### Calculated maximum zone-centre phonon frequency without LO shift, formation energy, minimum direct gap and minimum optical phonon frequency of crystals that contain magnesium

The table below gives maximum zone-centre phonon frequency without LO shift, formation energy, minimum direct gap and minimum optical phonon frequency for 14 crystals that contain magnesium. All values were obtained from PBE calculations carried out in VASP.

| crystal | structure | max. phonon at Γ, no LO shift (cm⁻¹) | formation energy (eV/atom) | minimum direct gap (eV) | min. optical phonon at Γ (cm⁻¹) |
|---|---|---|---|---|---|
| YMgGaO4 | I4mm | 748 | -2.43 | 3.24 | -204.3 |
| MgHfO3 | I4/mcm | 901 | -2.89 | 2.07 | -275.7 |
| Mg4PBr5 | P-62m | 370 | -1.25 | 2.05 | 46.3 |
| SrMgTeSe | R3m | 227 | -1.40 | 1.76 | 82.3 |
| Y2Mg3As4 | P-43m | 302 | -0.76 | 1.71 | 70.9 |
| BaSrMg4P4 | P-3m1 | 355 | -0.97 | 1.65 | 64.5 |
| Mg3PN | Pnma | 571 | -0.76 | 1.61 | 60.0 |
| SrMgTe4 | P2_1/c | 208 | -0.80 | 1.45 | 20.1 |
| CaMg2Sb2 | P-3m1 | 241 | -0.72 | 1.38 | 74.8 |
| Mg2BeCd2Te5 | R3m | 448 | -0.55 | 1.34 | 21.5 |
| MgSiAs2 | I-42d | 377 | -0.31 | 1.26 | 76.3 |
| MgZnTe2 | R3m | 254 | -0.65 | 1.25 | 39.8 |
| LiMgP | Pnma | 443 | -0.71 | 1.09 | 114.6 |
| Mg2CdAs2 | P-3m1 | 261 | -0.38 | 0.19 | 51.7 |

The values of the minimum direct gap span a range between Mg2CdAs2, at 0.19 eV, and YMgGaO4, at 3.24 eV. A higher formation energy is mostly accompanied by a smaller minimum direct gap in this set, though not in every case.

Mg2BeCd2Te5 runs against this trend. Its formation energy is higher than that of LiMgP (-0.55 eV/atom against -0.71 eV/atom), yet its minimum direct gap is larger (1.34 eV against 1.09 eV). Averaged over the 3 crystals that contain arsenic, the minimum direct gap is 1.05 eV. For the remaining crystals, the average is 1.72 eV. The phonon frequencies listed here follow the usual convention, in which imaginary values are reported as negative numbers. A structure with such a frequency is not stable in this form.